For 9 crystals that contain phosphorus, the linear thermal expansion coefficient at 300 K and Grüneisen parameter were calculated with PET-OMAD-S. The calculations were done in UPET 0.3.1. The table shows the results. The mean atomic mass depends only on the chemical formula. It is therefore not a calculated property.

| crystal | structure | linear thermal expansion at 300 K (×10⁻⁶/K) | mean atomic mass (u) | Grüneisen parameter at 300 K |
|---|---|---|---|---|
| Al3P2N | P3m1 | 7 | 26.2 | 0.979 |
| Ga3BP4 | P-43m | 4 | 43.0 | 0.619 |
| Sc4AsP3 | Pm-3m | 12 | 43.5 | 1.619 |
| Al2InP3 | Imm2 | 4 | 43.6 | 0.499 |
| Sc2AsP | P4/mmm | 10 | 49.0 | 1.376 |
| GaIn3P4 | P-43m | 4 | 67.3 | 0.554 |
| AlInSbP | P3m1 | 5 | 73.6 | 0.617 |
| La4PS3 | Pm-3m | 13 | 85.3 | 2.325 |
| InPt5P | P4/mmm | 10 | 160.2 | 2.478 |

In most cases, a larger linear thermal expansion coefficient at 300 K goes with a larger Grüneisen parameter. One exception can be seen when Sc4AsP3 is compared with InPt5P. Sc4AsP3 has the larger linear thermal expansion coefficient at 300 K, 12 ×10⁻⁶/K against 10 ×10⁻⁶/K. But its Grüneisen parameter is smaller, 1.619 against 2.478. The mean Grüneisen parameter differs between two groups. It is 0.698 for the 3 crystals that contain aluminium. It is 1.495 for the others.